I used VASP 6.6.1 with HSE06 to calculate the band gaps of 7 crystals that contain potassium. The table collects the results. Unlike the other columns, the mean atomic mass comes from the formula, not from the calculations.

| crystal | band gap (eV) | mean atomic mass (u) |
|---|---|---|
| KBaI3 (cubic perovskite) | 4.02 | 111.43 |
| KI (CsCl type) | 4.30 | 83.00 |
| KI (zinc blende) | 4.88 | 83.00 |
| KI (rock salt) | 4.87 | 83.00 |
| KBr (R3m) | 5.47 | 59.50 |
| KCl (zinc blende) | 6.02 | 37.27 |
| KMgF3 (cubic perovskite) | 10.41 | 24.08 |

Crystals with a higher mean atomic mass mostly have a smaller band gap. Averaged over the 4 crystals that contain iodine, the band gap is 4.52 eV. For the rest it is 7.30 eV. In this table the largest band gap belongs to KMgF3, with 10.41 eV, and the smallest band gap to KBaI3, with 4.02 eV.